**Calculated ionisation energy and electron affinity for films with (001) faces that contain nitrogen**

The table lists ionisation energy and electron affinity for 12 films with (001) faces that contain nitrogen. All values were calculated at the PBE level with CP2K.

<table>
<tr><th>crystal</th><th>crystal structure</th><th>film</th><th>ionisation energy (eV)</th><th>electron affinity (eV)</th></tr>
<tr><td>BaSiN2(001)</td><td>Cmce</td><td>7.6 Å</td><td>2.86</td><td>1.22</td></tr>
<tr><td>AlN(001)</td><td>rock salt</td><td>8.1 Å</td><td>4.80</td><td>1.25</td></tr>
<tr><td>YScAlN3(001)</td><td>–</td><td>13 Å, Y at the surface</td><td>1.73</td><td>1.46</td></tr>
<tr><td>Sc2AlN3(001)</td><td>Immm</td><td>18.5 Å</td><td>3.34</td><td>2.65</td></tr>
<tr><td>ScAlInN3(001)</td><td>–</td><td>13 Å, In at the surface</td><td>3.33</td><td>2.98</td></tr>
<tr><td>YN(001)</td><td>rock salt</td><td>14.7 Å</td><td>3.20</td><td>3.02</td></tr>
<tr><td>LuN(001)</td><td>rock salt</td><td>9.5 Å</td><td>3.07</td><td>3.03</td></tr>
<tr><td>YSc4N5(001)</td><td>I4/m</td><td>9.2 Å</td><td>3.43</td><td>3.25</td></tr>
<tr><td>Ta3N5(001)</td><td>Cmcm</td><td>15.5 Å</td><td>4.80</td><td>3.53</td></tr>
<tr><td>ScN(001)</td><td>rock salt</td><td>11.3 Å</td><td>3.60</td><td>3.56</td></tr>
<tr><td>ScAlGaN3(001)</td><td>–</td><td>13 Å, Ga at the surface</td><td>4.86</td><td>4.49</td></tr>
<tr><td>TaNO(001)</td><td>P2_1/c</td><td>10.1 Å</td><td>7.04</td><td>5.08</td></tr>
</table>

The largest electron affinity in the table belongs to TaNO(001), at 5.08 eV. The smallest belongs to BaSiN2(001), at 1.22 eV. On the whole, the electron affinity is larger in crystals whose ionisation energy is higher.

An example against the trend: AlN(001) has an ionisation energy of 4.80 eV, LuN(001) one of 3.07 eV. The electron affinity of AlN(001) is 1.25 eV, which is smaller than 3.03 eV for LuN(001). Compare AlN(001) and ScAlGaN3(001). The ionisation energy is almost equal (4.80 eV and 4.86 eV). The electron affinity is clearly different (1.25 eV and 4.49 eV).